Listed below are 7 crystals of space group I4/mmm together with their density, refractive index, minimum direct gap and volume per atom, as calculated with PBEsol using Quantum ESPRESSO 7.5.

| crystal | density (g/cm³) | long-wavelength refractive index | minimum direct gap (eV) | volume per atom (Å³) |
|---|---|---|---|---|
| Ba2HfO4 | 7.501 | 2.101 | 3.57 | 16.35 |
| K2PtH4 | 3.737 | 1.725 | 2.65 | 17.60 |
| SrC2 | 3.354 | 1.930 | 2.25 | 18.42 |
| K2MgH4 | 1.672 | 1.818 | 3.73 | 15.12 |
| Cs2SnBr4Cl2 | 4.238 | 1.848 | 1.39 | 33.74 |
| Cd3Br4F2 | 4.316 | 1.841 | 1.70 | 29.71 |
| SrO2 | 4.856 | 1.833 | 2.80 | 13.64 |

With 3.73 eV, the minimum direct gap of K2MgH4 is the largest in the table. That of Cs2SnBr4Cl2, 1.39 eV, is the smallest. The volume per atom and the minimum direct gap tend to move in opposite directions: where the volume per atom is larger, the minimum direct gap is mostly smaller. Ba2HfO4 and SrO2 run against this tendency. Ba2HfO4 has the larger volume per atom of the two (16.35 Å³ and 13.64 Å³), while its minimum direct gap is larger (3.57 eV and 2.80 eV).